Summary of calculated lattice parameters a in crystals of space group Fm-3m that contain oxygen

For 9 crystals of space group Fm-3m that contain oxygen, the table gives the lattice parameters a. These are calculated values, obtained with PBE+U in VASP. The mean atomic mass is included for reference and follows from the formula, not from any calculation. Not every crystal here is known to be makeable. Calculations like these cannot show that, and some of the crystals exist only on paper.

```
crystal    mean atomic mass (u)  a (Å)
Ba2NiMoO6                 52.53   8.13
Ca2VGaO6                  29.68   7.67
CaTa2O6                   55.33   7.93
TaCrPb2O6                 74.33   8.04
Ba2ZrTiO6                 50.97   8.27
Ba2VGaO6                  49.13   7.98
CaV2O6                    26.44   7.50
CaNb2O6                   35.76   7.91
Ba2TmVO6                  59.05   8.28
```

In this table, Ba2TmVO6 has the largest lattice parameter a, at 8.28 Å, and CaV2O6 the smallest, at 7.50 Å. On the whole, a higher mean atomic mass goes with a larger lattice parameter a, but not in every case.

One exception is CaTa2O6, with a mean atomic mass of 55.33 u and a lattice parameter a of 7.93 Å, compared with Ba2ZrTiO6, with a mean atomic mass of 50.97 u and a lattice parameter a of 8.27 Å. Its mean atomic mass is higher, but its lattice parameter a is smaller. If we split the table, the 4 crystals that contain calcium come to a mean lattice parameter a of 7.75 Å, compared with 8.14 Å for the remaining ones.